The data set covers 19 films with (010) faces. For each crystal it gives density of states near the Fermi level and work function, calculated with r2SCAN using the unnamed plane-wave code. Before these calculations, all structures had been relaxed with PBEsol.

| crystal | crystal structure | film | DOS within 0.2 eV of the Fermi level (states/eV per atom) | work function (eV) |
|---|---|---|---|---|
| CoNi2PtSi4(010) | – | 12 Å, Co at the surface | 0.376 | 4.7 |
| MnFe2Ni3B3(010) | – | 8 Å, Mn at the surface | 0.406 | 3.7 |
| NiAs(010) | Cmc2_1 | 16.2 Å | 0.449 | 5.0 |
| PdPtGe2(010) | Pmn2_1 | 11.4 Å | 0.297 | 4.7 |
| Rh2Sn(010) | Pnma | 6.3 Å | 0.924 | 4.6 |
| Hf2Ti2NbN5(010) | Imm2 | 4.4 Å | 0.523 | 2.7 |
| Zr4CN3(010) | C2/m | 6.4 Å | 0.597 | 3.6 |
| Co2SbAs(010) | Cm | 5.5 Å | 1.016 | 4.8 |
| CuAuSn8(010) | C222 | 5.8 Å | 0.410 | 3.8 |
| CoNiSi2(010) | Pmc2_1 | 17.2 Å | 0.371 | 4.2 |
| ZrHfTiN3(010) | Imm2 | 6.7 Å | 0.336 | 2.2 |
| NiPtSiGe(010) | P2_1/m | 3.5 Å | 0.357 | 4.6 |
| Y2Al3SiSn(010) | Cm | 8.2 Å | 0.483 | 4.0 |
| TiCoMo(010) | Ima2 | 5.8 Å | 1.362 | 3.6 |
| ScMnNi2P2(010) | Pmc2_1 | 6.9 Å | 0.578 | 3.0 |
| Ti3SeS2(010) | Cm | 9.8 Å | 0.535 | 3.6 |
| HfPtSi2(010) | Pmn2_1 | 22.8 Å | 0.304 | 3.8 |
| NiPdSi(010) | Amm2 | 5.6 Å | 0.380 | 4.8 |
| Fe3NiSi2(010) | Amm2 | 7.8 Å | 0.525 | 4.6 |

The density of states near the Fermi level ranges from 0.297 states/eV per atom for PdPtGe2(010) to 1.362 states/eV per atom for TiCoMo(010). Sorting by density of states near the Fermi level gives no clear order in work function. For the 4 crystals that contain cobalt, the density of states near the Fermi level averages 0.781 states/eV per atom. For all others it averages 0.474 states/eV per atom.